For 6 crystals of space group P4/nmm that contain mercury, the table gives the volume per atom and formation energy as calculated with PBE in the unnamed plane-wave code. We take the mean atomic mass from the formula, so it does not depend on the calculations. Calculations with PBE usually overestimate volumes slightly, which makes the densities slightly too low.

| crystal | mean atomic mass (u) | volume per atom (Å³) | formation energy (eV/atom) |
|---|---|---|---|
| NaScInHg | 95.8 | 23.23 | -0.2425 |
| NaGdInHg | 123.9 | 26.13 | -0.3330 |
| NaEuInHg | 122.6 | 28.16 | -0.3458 |
| NaSrInHg | 106.5 | 30.22 | -0.3158 |
| KNaInHg | 94.4 | 32.67 | -0.1018 |
| CsRbHgPdI6 | 128.7 | 44.60 | -0.8882 |

KNaInHg has the highest formation energy in the table (-0.1018 eV/atom), and CsRbHgPdI6 has the lowest formation energy (-0.8882 eV/atom). A higher formation energy largely goes together with a lower mean atomic mass, though not for every pair of crystals. Compared with NaEuInHg, NaGdInHg has a higher formation energy (-0.3330 eV/atom against -0.3458 eV/atom) but a higher mean atomic mass (123.9 u against 122.6 u), contrary to the trend.